This data set lists the band gap and electron affinity of 11 films that contain titanium. All values were calculated with LDA in VASP 6.6.1.

| crystal | crystal structure | film | band gap (eV) | electron affinity (eV) |
|---|---|---|---|---|
| Ti3S2O4(001) | – | 9 Å, S at the surface | 0.464 | 5.76 |
| Sr2TiSnO6(100) | I4/m | 5.5 Å | 3.125 | 2.70 |
| MgTi2O5(001) | Cmcm | 14.8 Å | 2.230 | 4.13 |
| ZrTi3O8(010) | Cmmm | 9.8 Å | 1.510 | 5.83 |
| Cs2TiIBrCl4(100) | I4mm | 7.4 Å | 1.506 | 4.94 |
| HfTiO4(100) | P-42_1m | 9.3 Å | 2.985 | 4.88 |
| ZrTiO4(010) | Pc | 9.8 Å | 3.578 | 4.32 |
| TiSiO4(010) | Cmmm | 6.2 Å | 1.370 | 6.68 |
| TiSnO4(100) | I-4m2 | 7.6 Å | 2.802 | 4.60 |
| Sr2HfTiO6(100) | I4/m | 5.5 Å | 3.595 | 2.09 |
| TiZnMoO6(010) | Cm | 3.7 Å | 2.818 | 4.79 |

The values of electron affinity span from 2.09 eV (Sr2HfTiO6(100)) up to 6.68 eV (TiSiO4(010)). There is a broad tendency for a larger electron affinity to go with a smaller band gap. HfTiO4(100) and MgTi2O5(001) go against this tendency. The electron affinity of HfTiO4(100) is larger (4.88 eV compared with 4.13 eV), but its band gap, at 2.985 eV, is larger than the 2.230 eV of MgTi2O5(001). Although their electron affinity is almost identical, 4.94 eV for Cs2TiIBrCl4(100) and 4.88 eV for HfTiO4(100), the two differ markedly in band gap: 1.506 eV against 2.985 eV.